### Films that contain zinc and their electron affinity, minimum direct gap and ionisation energy

Here we compare 8 films that contain zinc. For each, the table gives the electron affinity, minimum direct gap and ionisation energy. These were calculated with PBEsol+D3(BJ), using SIESTA 5.4.2. The geometries come from an earlier relaxation with PBEsol.

| crystal | crystal structure | film | electron affinity (eV) | minimum direct gap (eV) | ionisation energy (eV) |
|---|---|---|---|---|---|
| ZnSnO3(0001) | R-3 | 18.7 Å | 4.99 | 1.8 | 6.8 |
| ZnHgSe2(100) | – | 11 Å, Se at the surface | 4.32 | 1.1 | 5.4 |
| Zn4HgS5(11-20) | R3m | 7.7 Å | 3.87 | 2.1 | 6.0 |
| ZnSiCS(11-20) | R3m | 6.6 Å | 3.80 | 1.3 | 4.9 |
| ZnCd3Se4(010) | Cm | 6.3 Å | 3.74 | 2.1 | 5.8 |
| MgZnCd3Te5(11-20) | R3m | 9.0 Å | 3.49 | 1.9 | 5.4 |
| ZnCdTe2(11-20) | R3m | 8.8 Å | 3.46 | 1.8 | 5.3 |
| Mg3ZnO4(010) | C2/m | 6.0 Å | 2.94 | 1.6 | 4.5 |

Of all crystals in the table, ZnSnO3(0001) has the highest ionisation energy, at 6.8 eV. The lowest ionisation energy belongs to Mg3ZnO4(010), at 4.5 eV. Crystals with a larger electron affinity mostly have a higher ionisation energy as well. This is a tendency, not a strict rule. ZnSiCS(11-20) and MgZnCd3Te5(11-20) do not fit the tendency. ZnSiCS(11-20) has a larger electron affinity (3.80 eV, against 3.49 eV for MgZnCd3Te5(11-20)). Its ionisation energy is lower all the same (4.9 eV, against 5.4 eV).